### Crystals that contain scandium, calculated density and volume per atom

The density and volume per atom given here for 7 crystals that contain scandium were calculated, with PET-OMat-S as the method and UPET as the code. The mean atomic mass is not a result of the calculations. It follows directly from the formula.

<table>
<tr><th>crystal</th><th>density (g/cm³)</th><th>mean atomic mass (u)</th><th>volume per atom (Å³)</th></tr>
<tr><td>Sc2AlInN4 (Imma)</td><td>5.32</td><td>36</td><td>11.223</td></tr>
<tr><td>ScGeBiTe4 (I-4m2)</td><td>6.16</td><td>120</td><td>32.245</td></tr>
<tr><td>ScCoTe (half-Heusler)</td><td>6.91</td><td>77</td><td>18.540</td></tr>
<tr><td>La3Sc3Tl2C2 (P-4m2)</td><td>6.87</td><td>98</td><td>23.807</td></tr>
<tr><td>Sc4AlN5 (R-3m)</td><td>4.21</td><td>28</td><td>10.915</td></tr>
<tr><td>ScNbSn4 (F222)</td><td>7.57</td><td>102</td><td>22.396</td></tr>
<tr><td>YScAl2N4 (Pmm2)</td><td>4.63</td><td>30</td><td>10.923</td></tr>
</table>

The mean atomic mass and the volume per atom broadly follow each other in this table: where one is higher, the other is mostly larger. Compare ScNbSn4 and La3Sc3Tl2C2: ScNbSn4 has a higher mean atomic mass, 102 u against 98 u, and still its volume per atom of 22.396 Å³ is smaller than the 23.807 Å³ of La3Sc3Tl2C2. For the 3 entries that contain aluminium, the volume per atom averages 11.020 Å³. The remaining entries average 24.247 Å³. Of all entries, ScGeBiTe4 has the largest volume per atom (32.245 Å³), while Sc4AlN5 has the smallest (10.915 Å³).